The table below lists 11 crystals with the hcp structure with their mean nearest-neighbour distance, Fermi velocity and density, all calculated with LDA in SIESTA 5.4.2.

| crystal | mean nearest-neighbour distance (Å) | mean Fermi velocity (×10⁵ m/s) | density (g/cm³) |
|---|---|---|---|
| Y | 3.44 | 2.600 | 4.94 |
| V | 2.55 | 3.466 | 6.51 |
| Zr | 3.13 | 3.496 | 6.90 |
| Fe | 2.36 | 3.941 | 9.68 |
| Mo | 2.72 | 5.273 | 10.34 |
| Cu | 2.48 | 10.126 | 9.74 |
| Pb | 3.42 | 10.623 | 11.71 |
| Bi | 3.44 | 11.852 | 11.43 |
| Tl | 3.34 | 12.023 | 12.18 |
| Cd | 2.95 | 12.957 | 9.57 |
| Al | 2.81 | 14.998 | 2.83 |

Y and Pb have nearly the same mean nearest-neighbour distance (3.44 Å and 3.42 Å), yet their values of density differ clearly: 4.94 g/cm³ against 11.71 g/cm³. Knowing the mean nearest-neighbour distance of a crystal here tells us little about its density.